### Calculated values of band gaps for crystals that contain gallium

For 9 crystals that contain gallium, the following table gives the band gaps. These values come from calculations with PBEsol, carried out in GPAW 26.7.0. Before these calculations, the crystal structures had been relaxed with a different method, namely PBE. The mean atomic mass given in the table is not a result of the calculations but follows directly from the chemical formula.

```json
[
  {"crystal": "GaAuTe2", "structure": "I4/mcm", "mean atomic mass (u)": 130.47, "band gap (eV)": 0.000},
  {"crystal": "Al4Ga4P3N5", "structure": "Pm", "mean atomic mass (u)": 34.36, "band gap (eV)": 0.000},
  {"crystal": "Ga2Cd3Pt3", "structure": "Pm", "mean atomic mass (u)": 132.74, "band gap (eV)": 0.000},
  {"crystal": "Al4Ga4As3P5", "structure": "Cm", "mean atomic mass (u)": 47.90, "band gap (eV)": 1.235},
  {"crystal": "Al2GaN3", "structure": "P-3m1", "mean atomic mass (u)": 27.62, "band gap (eV)": 2.052},
  {"crystal": "MgGa4CdO8", "structure": "F-43m", "mean atomic mass (u)": 38.83, "band gap (eV)": 2.068},
  {"crystal": "YGa2InO6", "structure": "R3", "mean atomic mass (u)": 43.92, "band gap (eV)": 2.112},
  {"crystal": "YGaH2O4", "structure": "Pm", "mean atomic mass (u)": 28.08, "band gap (eV)": 3.036},
  {"crystal": "Al2GaP3O12", "structure": "C2", "mean atomic mass (u)": 22.70, "band gap (eV)": 4.933}
]
```

If we separate out the 4 crystals that contain oxygen, their mean band gap is 3.037 eV, while the others average 0.657 eV. Crystals with a higher mean atomic mass tend to have a smaller band gap, although this is a tendency rather than a strict rule.

Al4Ga4As3P5 and Al4Ga4P3N5 run against this tendency. Al4Ga4As3P5 has the higher mean atomic mass (47.90 u against 34.36 u), while its band gap of 1.235 eV is larger than the 0.000 eV of Al4Ga4P3N5. Another case runs against the tendency too. The mean atomic mass of YGa2InO6 is higher than that of Al2GaN3, 43.92 u as against 27.62 u, but YGa2InO6 shows a larger band gap, 2.112 eV as opposed to 2.052 eV.

As a rule, band gaps obtained with PBEsol come out smaller than measured values. Calculations of this kind do not show whether all of these crystals can actually be made, and some of them exist only on paper.